Table of volume per atom and density for crystals of space group C2/m

This table gives the volume per atom and density of 8 crystals of space group C2/m as calculated with PET-OMat-S in UPET. No calculation enters the mean atomic mass, which follows from the composition given by each formula.

| crystal | volume per atom (Å³) | density (g/cm³) | mean atomic mass (u) |
|---|---|---|---|
| Ni2AgAu | 14.39 | 12.184 | 105.6 |
| Ni3RuN | 10.77 | 8.975 | 58.2 |
| HfTiGe2O8 | 10.75 | 6.433 | 41.6 |
| Cr3Te4 | 24.89 | 6.352 | 95.2 |
| Lu2Si2O7 | 12.69 | 6.162 | 47.1 |
| KTlO | 24.92 | 5.763 | 86.5 |
| NbAl6Mo | 15.58 | 4.674 | 43.8 |
| Sc3Al2GaN6 | 10.21 | 4.643 | 28.5 |

The volume per atom and the mean atomic mass move mostly in the same direction: a larger volume per atom usually goes with a higher mean atomic mass. The volume per atom of KTlO is larger than that of Ni2AgAu, 24.92 Å³ compared with 14.39 Å³, and still its mean atomic mass is lower: 86.5 u for KTlO, 105.6 u for Ni2AgAu. Another case of this kind involves NbAl6Mo and Ni3RuN. Although NbAl6Mo has the larger volume per atom of the two, 15.58 Å³ compared with 10.77 Å³, its mean atomic mass of 43.8 u is lower than the value of 58.2 u found for Ni3RuN. In the volume per atom column, the top value is found for KTlO and the bottom value for Sc3Al2GaN6, 24.92 Å³ and 10.21 Å³ respectively.